Table of static permittivity and band gap for crystals of space group I4_1/amd

This table collects calculated static permittivity and band gap for 10 crystals of space group I4_1/amd. The method throughout is PBEsol, and the program is VASP 6.6.1.

\begin{tabular}{lrr}
\hline
crystal & static relative permittivity & band gap (eV) \\
\hline
ScAgO2 & 89 & 0.227 \\
HfSiS4 & 15 & 1.596 \\
MgCrO4 & 23 & 1.974 \\
CaCrO4 & 8 & 2.227 \\
SnSiO4 & 12 & 2.241 \\
SrCrO4 & 8 & 2.383 \\
ScNO4 & 17 & 3.336 \\
ZrTiO4 & 22 & 3.432 \\
NaScO2 & 41 & 3.470 \\
LiLuO2 & 19 & 3.929 \\
\hline
\end{tabular}

For these crystals the band gap and the static permittivity appear unrelated, at least in any way that is clear from the table. Of the crystals listed, 3 contain scandium. Their mean static permittivity is 49, while that of the others is 15.